The table below lists the band gap, surface energy and ionisation energy of 15 films that contain oxygen, all calculated with PBE in Quantum ESPRESSO.

```
crystal        crystal structure    film  band gap (eV)  surface energy (J/m²)  ionisation energy (eV)
SiO2(001)                 rutile   5.4 Å          4.176                    0.7                     7.9
NaTaO3(100)                 Cmcm   7.2 Å          3.965                    0.3                     7.4
MgBe3O4(010)                  Cm   4.3 Å          3.593                    1.0                     5.8
ZrGeO4(001)               I4_1/a   5.3 Å          3.486                    0.8                     7.4
AlHO2(110)                  Pnma   6.9 Å          3.151                    2.0                     5.9
ZnWO4(010)                  P2/c  11.6 Å          3.034                    0.2                     7.2
TiSnO4(100)                I-4m2   3.9 Å          2.777                    0.5                     7.7
KIO4(001)                 I4_1/a  13.0 Å          2.476                    0.1                     7.8
SnSiO4(100)                  I-4   5.3 Å          2.454                    0.6                     7.7
LiO(11-20)              P6_3/mmc   6.3 Å          2.293                    0.8                     4.3
LuYO3(11-20)                P3m1   5.4 Å          2.276                    1.5                     4.0
MgZnO2(11-20)              P-6m2   8.8 Å          1.319                    1.0                     4.9
In2O3(0001)                 R-3c  12.3 Å          1.223                    1.0                     6.2
NbNO(110)                 I4_1md   4.2 Å          1.090                    1.5                     5.6
Zn2CdO3(100)                  C2   5.1 Å          1.039                    0.8                     5.4
```

On the whole, a higher ionisation energy goes with a lower surface energy in this table. An exception to the tendency is found in AlHO2(110) and LiO(11-20), where the ionisation energy is higher for AlHO2(110) (5.9 eV versus 4.3 eV) while the surface energy of AlHO2(110) is higher (2.0 J/m² versus 0.8 J/m²). The surface energy spans from 0.1 J/m² for KIO4(001) up to 2.0 J/m² for AlHO2(110).